### Calculated values: formation energy, density of states near the Fermi level and volume per atom of crystals that contain titanium

The table lists the calculated formation energy, density of states near the Fermi level and volume per atom of 8 crystals that contain titanium, obtained with LDA in VASP 6.6.1.

| crystal | structure | formation energy (eV/atom) | DOS within 0.2 eV of the Fermi level (states/eV per atom) | volume per atom (Å³) |
|---|---|---|---|---|
| TiMoN2 | P-3m1 | −1.42 | 0.3 | 9.45 |
| HfTi2C2N | I4mm | −1.34 | 0.3 | 10.36 |
| TiIn2CoO6 | P-6m2 | −2.11 | 0.4 | 11.13 |
| Ti3Co3Si2Ge | P-6 | −0.84 | 0.8 | 12.49 |
| TiAl3 | I4/mmm | −0.42 | 0.4 | 15.21 |
| HfTiSi2 | P2_1/m | −0.86 | 0.3 | 15.37 |
| TiZnAu6 | P4/mmm | −0.15 | 0.9 | 16.21 |
| MgTi | WC type | 0.22 | 1.0 | 17.83 |

The crystals with a higher formation energy mostly also have a larger volume per atom. TiMoN2 runs against this tendency: its formation energy is higher than that of TiIn2CoO6 (−1.42 eV/atom vs. −2.11 eV/atom), but its volume per atom is smaller (9.45 Å³ vs. 11.13 Å³). The formation energy is highest for MgTi (0.22 eV/atom) and lowest for TiIn2CoO6 (−2.11 eV/atom).